### Minimum direct gaps in a set of crystals of space group R3

For this part of the report we calculated the minimum direct gaps of 15 crystals of space group R3 using HSE06@PBE in GPAW 26.7.0, and the results are collected in the table. For the crystal structures we relied on a previous relaxation done with PBE+D3(BJ). We did not need any calculation for the mean atomic mass, because it comes straight from the formula.

```
crystal   minimum direct gap (eV)  mean atomic mass (u)
AlBN2                       3.450                  16.5
SnP2S6                      2.246                  41.4
InSbI6                      2.292                 124.7
YBiI6                       3.714                 132.4
CdGeCl6                     3.809                  49.7
SnSb2O6                     3.102                  50.9
BSbN2                       3.561                  40.1
SbAsI6                      2.523                 119.8
BiSbI6                      2.737                 136.5
ZrZnI6                      2.544                 114.8
Sn3SeS5                     2.059                  66.2
ZnGeBr6                     2.432                  77.2
Sn3Se4S2                    1.544                  81.8
Sn3Se5S                     1.401                  87.0
ZnSnBr6                     2.988                  82.9
```

Of all the crystals in the table, CdGeCl6 has the largest minimum direct gap (3.809 eV) and Sn3Se5S the smallest (1.401 eV). The mean atomic mass and the minimum direct gap do not seem to be connected in any clear way here. We split the table into the 3 crystals that contain selenium and the others. The mean minimum direct gap is 1.668 eV for the first group and 2.950 eV for the second.